For 7 crystals of space group Cm that contain sulfur, the band gaps were calculated with LDA using VASP, and the results are collected in the table below. Before these calculations, all structures were relaxed using PBE+D3(BJ). The mean atomic mass is determined by the formula and does not depend on the calculations.

| crystal | band gap (eV) | mean atomic mass (u) |
|---|---|---|
| BiSb3Te5S | 0.0 | 124.43 |
| Re2SeS3 | 0.0 | 91.26 |
| Hf2Sn2Se3S5 | 0.0 | 82.63 |
| In2SeS | 0.3 | 85.17 |
| W2MoSe2S4 | 0.8 | 83.31 |
| Ga2SeS | 0.9 | 62.62 |
| Al2SeS | 1.1 | 41.25 |

As the band gap becomes larger, the mean atomic mass mostly becomes lower, with some exceptions. Compare In2SeS with Hf2Sn2Se3S5: In2SeS has the larger band gap (0.3 eV against 0.0 eV) but the higher mean atomic mass (85.17 u against 82.63 u).